We collect here the defect formation energy, maximum shift of a host atom and gap between filled and empty levels of 11 point defects in crystals that contain zinc. r2SCAN calculations in VASP provide every value.

| crystal | crystal structure | defect | defect formation energy (eV) | max. shift of a host atom (Å) | gap between filled and empty levels (eV) |
|---|---|---|---|---|---|
| Mg2ZnCdS4 | R3m | Mg-on-Zn antisite, cell of 32 atoms | -1.440 | 0.073 | 2.6 |
| ZnAl4CdO8 | F-43m | O vacancy (next to 3 Al and 1 Zn), cell of 27 atoms | 6.374 | 0.444 | 2.5 |
| Zn3Cd3SeS5 | Cm | Zn-on-Cd antisite (next to 4 S), cell of 24 atoms | -0.402 | 0.171 | 1.6 |
| Zn2CdTe3 | P3m1 | Te vacancy (next to 4 Zn), cell of 23 atoms | 3.305 | 1.097 | 1.4 |
| ZnCd3Se2S2 | P3m1 | S vacancy (next to 1 Cd and 3 Zn), cell of 31 atoms | 3.137 | 0.859 | 1.4 |
| ZnCd2HgTe4 | P3m1 | Cd-on-Zn antisite, cell of 32 atoms | -0.137 | 0.144 | 0.6 |
| MgZn2Cd3O6 | P3m1 | Zn-on-Cd antisite (site 3 of 3), cell of 48 atoms | -1.114 | 0.283 | 0.5 |
| ZnCdO2 | P3m1 | Cd-on-Zn antisite (site 2 of 2), cell of 32 atoms | 0.882 | 0.185 | 0.2 |
| ZnHgTeSe | P3m1 | Hg interstitial, cell of 37 atoms | 1.672 | 0.222 | 0.0 |
| Zn2HgSeS2 | P3m1 | Zn vacancy (site 1 of 4), cell of 35 atoms | 3.481 | 0.425 | 0.0 |
| MgZn4O5 | Cm | H interstitial, cell of 31 atoms | 1.700 | 0.364 | 0.0 |

The O vacancy in ZnAl4CdO8 has the highest defect formation energy in the table, 6.374 eV, and the Mg-on-Zn antisite in Mg2ZnCdS4 the lowest, -1.440 eV. The table shows a tendency for the defect formation energy to increase along with the maximum shift of a host atom. Compare the Te vacancy in Zn2CdTe3 with the O vacancy in ZnAl4CdO8: the maximum shift of a host atom of the Te vacancy in Zn2CdTe3, 1.097 Å, exceeds that of the O vacancy in ZnAl4CdO8, 0.444 Å, yet the defect formation energy of the Te vacancy in Zn2CdTe3, 3.305 eV, is lower than the 6.374 eV of the O vacancy in ZnAl4CdO8. The 3 crystals that contain magnesium have a mean defect formation energy of -0.285 eV, the others one of 2.289 eV.

All defects here are neutral. Their energies assume that atoms are exchanged with the pure elements.